# A table of crystals of space group R3 that contain selenium with their density, lattice parameter a and formation energy

The following table holds 9 crystals of space group R3 that contain selenium. For each of them the density, lattice parameter a and formation energy were calculated with PBE+D3(BJ), and the program used was VASP 6.6.1.

```
crystal,density (g/cm³),a (Å),formation energy (eV/atom)
GaIn3Se6,6.0,6.836,-0.455
Sn3Se4S2,5.5,6.551,-0.415
Pt3Se5S,9.6,6.474,-0.389
Pt3Se4S2,9.4,6.418,-0.399
TiSn2Se3S3,4.9,6.405,-0.645
Mg2SiSe6S,4.2,6.385,-0.533
ZrHfTiSe6,6.3,6.324,-1.250
Zr2TiSe3S3,4.8,6.247,-1.409
TaNbH2Se6,6.7,6.040,-0.310
```

If we sort the crystals by formation energy, their lattice parameter a follows no clear pattern.